## Summary of distance to the site's neighbours and substitution energy for silver-doped crystals

This memo reports the distance to the site's neighbours and substitution energy of 13 silver-doped crystals. All values were calculated with PBE using VASP 6.6.1.

```
crystal   crystal structure                                                                 defect  mean distance to neighbours (Å)  substitution energy (eV)
Na2Pt                  Cmcm  Ag-doped, +1.5% biaxial strain in the (10-10) plane, cell of 24 atoms                             3.24                    -0.223
Pt                      fcc                                             Ag-doped, cell of 27 atoms                             2.81                     0.121
Pd                      fcc                                             Ag-doped, cell of 27 atoms                             2.80                    -0.039
PdIr2                I4/mmm                                             Ag-doped, cell of 27 atoms                             2.77                     1.083
Li3Au                 Fm-3m                                             Ag-doped, cell of 32 atoms                             2.77                     1.010
AlRu              CsCl type                                             Ag-doped, cell of 32 atoms                             2.70                     0.553
Fe6PdPt              P4/mmm                                             Ag-doped, cell of 32 atoms                             2.66                     1.615
Cu                      fcc                                             Ag-doped, cell of 27 atoms                             2.63                     0.449
CoNi3Si8              Pm-3m                                             Ag-doped, cell of 24 atoms                             2.52                     3.462
CoNiSi4                R-3m                                             Ag-doped, cell of 24 atoms                             2.51                     3.828
Mg2Zn3O5               R-3m                                             Ag-doped, cell of 40 atoms                             2.29                     3.313
RbHfCuN2              P-4m2                                             Ag-doped, cell of 30 atoms                             2.27                     1.372
SiO2                     C2                                             Ag-doped, cell of 24 atoms                             2.04                    11.585
```

The data indicate that distance to the site's neighbours and substitution energy tend to move in opposite directions. A larger distance to the site's neighbours is mostly accompanied by a lower substitution energy. The tendency is not followed by Ag-doped PdIr2 and Ag-doped Cu. Here Ag-doped PdIr2 has the larger distance to the site's neighbours, 2.77 Å compared with 2.63 Å, while its substitution energy of 1.083 eV is higher than the value of 0.449 eV for Ag-doped Cu. At 3.24 Å, the distance to the site's neighbours of Ag-doped Na2Pt is the largest in this set. That of Ag-doped SiO2, at 2.04 Å, is the smallest. The defects are neutral, and their energies refer to atoms exchanged with the pure elements.